**Net spin moments per atom across crystals that contain tantalum**

I ran LDA calculations in SIESTA 5.4.2 for 14 crystals that contain tantalum, and the table collects the resulting net spin moments per atom. The average atomic mass is just a consequence of the composition, so it is not an output of the calculations.

```
crystal              net moment per atom (μB)  mean atomic mass (u)
TiTaO4 (Cmmm)                            0.00                 48.80
TaVO4 (Cmmm)                             0.31                 49.31
TaVS5 (Pmm2)                             0.06                 56.03
TaMoO4 (P2_1/c)                          0.40                 56.82
TaRuO4 (P2_1/c)                          0.00                 57.67
Ba2TaRuO6 (Fm-3m)                        0.05                 65.27
TaVW2S8 (Pmm2)                           0.00                 71.34
HfTaCrN3 (P3m1)                          0.32                 75.58
TaFe3 (Cu3Au type)                       0.64                 87.12
TaVSe5 (Pmma)                            0.12                 89.54
TaCo2 (cubic Laves)                      0.00                 99.61
TaFe (CsCl type)                         0.41                118.40
TaCo (CsCl type)                         0.00                119.94
HfTa2Fe (P4/mmm)                         0.11                149.06
```

Comparing the net spin moment per atom with the mean atomic mass across the table, no obvious trend shows up. Among the crystals, 3 contain iron. Their average net spin moment per atom is 0.39 μB, against 0.11 μB for the rest of the table.